The table below gathers 14 crystals of space group Pmn2_1 and gives their density, volume per atom, formation energy and band gap, all calculated with r2SCAN in VASP 6.6.1.

\begin{tabular}{lrrrr}
\hline
crystal & density (g/cm³) & volume per atom (Å³) & formation energy (eV/atom) & band gap (eV) \\
\hline
Pd2GePb & 10.9 & 18.742 & -0.3569 & 0.0 \\
TaWO4 & 10.4 & 11.450 & -2.4023 & 0.0 \\
TiPtSiGe & 9.0 & 15.928 & -0.4706 & 0.0 \\
ScTaRu2Si2 & 8.8 & 15.209 & -0.8132 & 0.0 \\
CdBi2O6 & 8.1 & 14.267 & -0.9188 & 0.3 \\
LaLu2AlO6 & 7.7 & 13.225 & -3.5013 & 4.2 \\
LaAlBi2O6 & 7.3 & 15.493 & -2.2605 & 2.4 \\
NiPdSi2 & 6.8 & 13.431 & -0.4434 & 0.0 \\
NbRuO4 & 6.3 & 11.294 & -2.1145 & 0.0 \\
In2AsN & 6.3 & 21.092 & -0.0707 & 0.0 \\
GaHO2 & 5.4 & 7.890 & -1.7341 & 4.1 \\
Ag3PS4 & 4.7 & 21.308 & -0.2787 & 1.6 \\
Cu2ZnSnS4 & 4.6 & 19.820 & -0.5754 & 0.4 \\
MnCu2SiS4 & 3.8 & 18.389 & -0.7302 & 1.2 \\
\hline
\end{tabular}

There is a general trend linking the two properties. Crystals whose formation energy is higher mostly have a volume per atom that is larger too. The comparison between NiPdSi2 and LaAlBi2O6 breaks the pattern. The formation energy is -0.4434 eV/atom for NiPdSi2 and -2.2605 eV/atom for LaAlBi2O6, but the volume per atom of NiPdSi2, 13.431 Å³, is smaller than the 15.493 Å³ found for LaAlBi2O6. GaHO2 has the smallest volume per atom in the table (7.890 Å³), and Ag3PS4 the largest (21.308 Å³).